**Table of densities of states near the Fermi level for crystals of three elements**

For 11 crystals of three elements, the table gives the densities of states near the Fermi level as calculated with PBEsol in FLEUR MaX-R8.1. Mean atomic masses are given by the formula of each crystal and are not calculated results.

| crystal | DOS within 0.2 eV of the Fermi level (states/eV per atom) | mean atomic mass (u) |
|---|---|---|
| Y3CuN (Pm-3m) | 1.258 | 68.9 |
| Fe2CoNi (P4/mmm) | 1.170 | 57.3 |
| V6FeAu (Pm-3) | 0.991 | 69.8 |
| MnFe2Ni5 (C222) | 0.955 | 57.5 |
| TaNbMo (I4mm) | 0.874 | 123.3 |
| Ru2SiGe (P2_1/m) | 0.691 | 75.7 |
| Cu3AgPt2 (Pm) | 0.362 | 114.8 |
| TaNb2C3 (P-3m1) | 0.318 | 67.1 |
| InCuO2 (P4mm) | 0.302 | 52.6 |
| ZrMoC2 (P-6m2) | 0.195 | 52.8 |
| W2Si3Ge (Amm2) | 0.114 | 87.4 |

In this table, the density of states near the Fermi level and the mean atomic mass are not related in any clear way. Taking the 3 crystals that contain iron as a group, their mean density of states near the Fermi level is 1.039 states/eV per atom, against 0.514 states/eV per atom for all others.